### Crystals of space group R-3m and their density of states near the Fermi level and Fermi velocity

The density of states near the Fermi level and Fermi velocity of 13 crystals of space group R-3m were computed with WC in FLEUR MaX-R8.1. The table collects the results. Structural relaxation had been done with PBEsol before these calculations. Mean atomic masses are taken from the formulas, not from the calculations.

```
crystal  mean atomic mass (u)  DOS within 0.2 eV of the Fermi level (states/eV per atom)  mean Fermi velocity (×10⁵ m/s)
ZrMoN2                   53.8                                                      0.533                           4.832
AlIn                     70.9                                                      0.431                          13.708
NaMoO2                   37.7                                                      0.263                           6.316
Al3Ni                    34.9                                                      0.283                           7.118
ZrWN2                    75.8                                                      0.455                           6.233
Cd2TeS                   96.1                                                      0.254                           5.347
TiMo                     71.9                                                      1.237                           4.208
Cu3Pt                    96.4                                                      0.339                           8.535
ZrCrN2                   42.8                                                      0.210                           6.246
Lu2BiSb                 170.2                                                      0.158                           7.603
NbCu                     78.2                                                      0.838                           5.435
FeCo3                    58.2                                                      1.140                           2.915
CoW                     121.4                                                      1.109                           4.219
```

The Fermi velocity ranges from 2.915 ×10⁵ m/s for FeCo3 to 13.708 ×10⁵ m/s for AlIn. The density of states near the Fermi level tends to be lower in crystals whose Fermi velocity is higher. AlIn and ZrCrN2 go against this tendency. The Fermi velocity of AlIn is higher (13.708 ×10⁵ m/s against 6.246 ×10⁵ m/s), yet its density of states near the Fermi level is higher (0.431 states/eV per atom against 0.210 states/eV per atom). A second deviation occurs for Cu3Pt and Cd2TeS. Although the Fermi velocity of Cu3Pt is higher (8.535 ×10⁵ m/s against 5.347 ×10⁵ m/s), its density of states near the Fermi level is higher (0.339 states/eV per atom against 0.254 states/eV per atom).